Crystals of space group Imma and their computed density and mean nearest-neighbour distance

Below are density and mean nearest-neighbour distance of 13 crystals of space group Imma. They come from PET-OMat-S calculations run in UPET 0.3.1. Unlike the other columns, the mean atomic mass follows from the formula and was not calculated.

```
crystal   density (g/cm³)  mean nearest-neighbour distance (Å)  mean atomic mass (u)
CoIrW                17.4                                 2.54                   145
GdFePt               12.7                                 2.76                   136
TiRu                  8.4                                 2.61                    74
ScFePd                7.2                                 2.65                    69
TaNbS5                4.1                                 2.35                    62
MgZnSe2               5.1                                 2.70                    62
TaCo2O4               7.4                                 2.01                    52
GaInCdO4              6.5                                 2.09                    52
AlInCdO4              6.0                                 2.03                    45
FeCoB2                7.2                                 1.96                    34
TiCrN2                5.8                                 2.08                    32
LiMnFeO4              4.4                                 1.94                    26
Si4C                  2.6                                 2.13                    25
```

Crystals with a higher mean atomic mass mostly have a higher density as well. TaNbS5 and FeCoB2 go against the tendency. The mean atomic mass is higher for TaNbS5, at 62 u against 34 u. Its density is still lower, at 4.1 g/cm³ against 7.2 g/cm³.

The lower density of TaNbS5 compared with FeCoB2 comes from volume. The volume per atom is 25.1 Å³ for TaNbS5 and 7.9 Å³ for FeCoB2. This more than makes up for the heavier atoms of TaNbS5. The mean density is 10.7 g/cm³ among the 3 crystals that contain cobalt. It is 6.3 g/cm³ among the others. The density ranges from 2.6 g/cm³ for Si4C to 17.4 g/cm³ for CoIrW.